Results for crystals of the CdI2 type: formation energy, band gap and lattice parameter c

Below are 8 crystals of the CdI2 type, each with its formation energy, band gap and lattice parameter c as calculated with optB88-vdW in VASP.

```
crystal  formation energy (eV/atom)  band gap (eV)  c (Å)
ZrSe2                         -1.40          0.290  6.203
HfSe2                         -1.38          0.470  6.223
Cu2Rh                          0.04          0.000  6.344
HfS2                          -1.80          1.018  5.871
Se2C                           1.36          0.000  6.121
Cu2Ir                          0.06          0.000  6.369
SnSe2                         -0.35          0.334  6.136
ZrS2                          -1.78          0.838  5.855
```

Crystals with a larger band gap mostly have a lower formation energy. Counter to this tendency, the formation energy of HfSe2 (-1.38 eV/atom) is higher than that of ZrSe2 (-1.40 eV/atom), even though the band gap of HfSe2 is larger (0.470 eV vs 0.290 eV).